Crystals that contain zirconium: volume per atom, formation energy and density of states near the Fermi level

The table lists the volume per atom, formation energy and density of states near the Fermi level of 7 crystals that contain zirconium, all calculated with PBEsol in the unnamed code.

| crystal | volume per atom (Å³) | formation energy (eV/atom) | DOS within 0.2 eV of the Fermi level (states/eV per atom) |
|---|---|---|---|
| Zr2TiC3 (P-3m1) | 11.8 | -0.881 | 0.2 |
| Zr2TaC3 (P-3m1) | 12.1 | -0.884 | 0.3 |
| ZrTaN2 (Pmma) | 11.0 | -1.526 | 0.4 |
| Zr3HfSi4 (Pmmm) | 17.4 | -0.616 | 0.5 |
| ZrWSiGe (Pmm2) | 16.7 | -0.235 | 0.5 |
| Zr2TiMoN4 (I-4m2) | 10.7 | -1.482 | 0.5 |
| ZrAg (CsCl type) | 19.5 | -0.007 | 1.5 |

The largest volume per atom in the table belongs to ZrAg (19.5 Å³), the smallest to Zr2TiMoN4 (10.7 Å³). Where the volume per atom is larger, the formation energy is usually higher too. Compare Zr2TaC3 and Zr2TiC3. Although the volume per atom of Zr2TaC3 is larger (12.1 Å³ against 11.8 Å³), its formation energy (-0.884 eV/atom) is lower than the -0.881 eV/atom of Zr2TiC3.